# Computed outward shift of the neighbours and maximum shift of a host atom for a set of point defects in crystals that contain aluminium

This table collects the calculated outward shift of the neighbours and maximum shift of a host atom of 6 point defects in crystals that contain aluminium. CP2K 2026.2 serves for all calculations, which use PBE+D3.

```
crystal     crystal structure                                                                                         defect  mean outward shift of neighbours (Å)  max. shift of a host atom (Å)
BaSrAl2As2                 Pm                                                     Al vacancy (site 1 of 2), cell of 23 atoms                                   0.0                           0.36
Al3In3P2N4               P3m1                                                     In vacancy (site 2 of 3), cell of 35 atoms                                  -0.4                           0.60
Al2SeS                  P-6m2  Al vacancy (next to 1 Al and 3 S), +1.5% biaxial strain in the (0001) plane, cell of 31 atoms                                  -0.4                           0.90
Al4TeSe2S                P3m1                                                                    S vacancy, cell of 31 atoms                                  -0.1                           0.13
Al2GaInSb4               Pmm2                                           Sb vacancy (next to 2 Al and 2 In), cell of 31 atoms                                  -0.3                           0.73
Al4Se3S                  P3m1                                                     Se vacancy (site 3 of 3), cell of 31 atoms                                  -0.2                           0.24
```

A larger outward shift of the neighbours mostly goes with a smaller maximum shift of a host atom in this set. The Al vacancy in BaSrAl2As2 and the S vacancy in Al4TeSe2S illustrate a departure: the outward shift of the neighbours is 0.0 Å for the Al vacancy in BaSrAl2As2 and -0.1 Å for the S vacancy in Al4TeSe2S, but the maximum shift of a host atom of the Al vacancy in BaSrAl2As2 (0.36 Å) is larger than that of the S vacancy in Al4TeSe2S (0.13 Å).